### Films that contain tellurium: minimum direct gap, ionisation energy and electron affinity

The table lists the minimum direct gap, ionisation energy and electron affinity of 10 films that contain tellurium, calculated with RPBE in GPAW. Structural relaxation was done beforehand with PBEsol, a different method from that of the calculations themselves.

| crystal | crystal structure | film | minimum direct gap (eV) | ionisation energy (eV) | electron affinity (eV) |
|---|---|---|---|---|---|
| ZnCd2Te3(110) | Cmc2_1 | 4.4 Å | 2.8 | 5.45 | 2.70 |
| Zn4TeS3(11-20) | P3m1 | 7.8 Å | 2.2 | 5.44 | 3.25 |
| Zn6TeSe3S2(100) | C2 | 11.9 Å | 1.9 | 5.41 | 3.55 |
| Zn3Te2Se(11-20) | P3m1 | 4.2 Å | 2.8 | 5.33 | 2.54 |
| GaInTe5(100) | I-4 | 7.9 Å | 1.3 | 5.23 | 3.97 |
| ZnCdTe2(11-20) | R3m | 8.9 Å | 1.8 | 5.15 | 3.35 |
| ZnTe(110) | zinc blende | 17.2 Å | 1.8 | 5.01 | 3.20 |
| Ga2Te3(11-20) | R-3m | 4.1 Å | 1.2 | 4.97 | 3.84 |
| Cd4HgTe5(100) | I-4 | 10.3 Å | 1.1 | 4.89 | 3.82 |
| Sn2PbTe2Se(11-20) | P3m1 | 4.4 Å | 1.1 | 4.49 | 3.44 |

Grouping the table shows a mean minimum direct gap of 2.2 eV among the 6 crystals that contain zinc and of 1.2 eV among the remainder. The minimum direct gap generally follows the ionisation energy. A higher ionisation energy usually comes with a larger minimum direct gap, though not in every case. One counterexample is Zn4TeS3(11-20), whose ionisation energy of 5.44 eV is higher than that of Zn3Te2Se(11-20) (5.33 eV), although its minimum direct gap, 2.2 eV, is smaller than the 2.8 eV of Zn3Te2Se(11-20).